# Results for crystals that contain iron: volume per atom, maximum atomic spin moment and formation energy

Using PBEsol in VASP 6.6.1, we obtain the volume per atom, maximum atomic spin moment and formation energy of 8 crystals that contain iron. The table below lists the results. The mean atomic mass is given by the formula and is not a calculated result.

```
crystal,structure,volume per atom (Å³),max. spin moment of an atom (μB),mean atomic mass (u),formation energy (eV/atom)
Fe2SbSe,P-6m2,15.5,1.231,78.11,-0.0361
Fe3Pd4Pt,Pmmm,13.7,3.095,98.54,-0.0574
Ba2FeSnO6,Fm-3m,13.1,3.166,54.52,-2.1104
Fe2Pt,CdI2 type,13.0,2.737,102.26,0.0267
AlFe3,Cu3Au type,11.7,2.263,48.63,-0.1816
Sc2FeRuO6,R3,10.8,3.539,34.28,-2.3148
FeNi2,Cmmm,10.7,2.667,57.74,-0.0595
FeCoO2,P3m1,9.3,3.629,36.69,-0.7408
```

The formation energy is highest for Fe2Pt, at 0.0267 eV/atom, and lowest for Sc2FeRuO6, at -2.3148 eV/atom. On the whole, the formation energy rises with the mean atomic mass, with some exceptions. Fe3Pd4Pt and Fe2SbSe go against this tendency: Fe3Pd4Pt has the higher mean atomic mass (98.54 u against 78.11 u), yet its formation energy is lower (-0.0574 eV/atom against -0.0361 eV/atom). The 3 crystals that contain oxygen have a mean formation energy of -1.7220 eV/atom, the others a mean of -0.0616 eV/atom.